Using SevenNet-0 in SevenNet, we computed the density and mean nearest-neighbour distance of 10 crystals that contain gallium. The table summarizes these results. Calculations of this kind do not establish that each crystal can be made. Some of these crystals exist only on paper.

| crystal | structure | density (g/cm³) | mean nearest-neighbour distance (Å) |
|---|---|---|---|
| Ga2CdTe4 | I-4 | 5.391 | 2.704 |
| AlGa5Sb6 | Cm | 5.083 | 2.693 |
| YGa2 | P6/mmm | 5.969 | 2.687 |
| Ga3SbAs2 | Imm2 | 5.191 | 2.523 |
| Ga2TeSeS | Cc | 4.364 | 2.409 |
| Gd3GaO6 | Cm | 6.748 | 2.088 |
| Zn4GaInO7 | P6_3/mmc | 5.787 | 2.000 |
| AlGaIn2N4 | Aem2 | 5.897 | 1.984 |
| Al2GaInN4 | R3m | 5.021 | 1.941 |
| YScGa2O6 | P2_1/c | 5.056 | 1.924 |

- At 6.748 g/cm³, Gd3GaO6 shows the highest density of the set. Ga2TeSeS shows the lowest, with 4.364 g/cm³.
- We find no clear trend between the density and the mean nearest-neighbour distance.
- The density barely separates AlGa5Sb6 (5.083 g/cm³) from YScGa2O6 (5.056 g/cm³). The mean nearest-neighbour distance does, with 2.693 Å against 1.924 Å.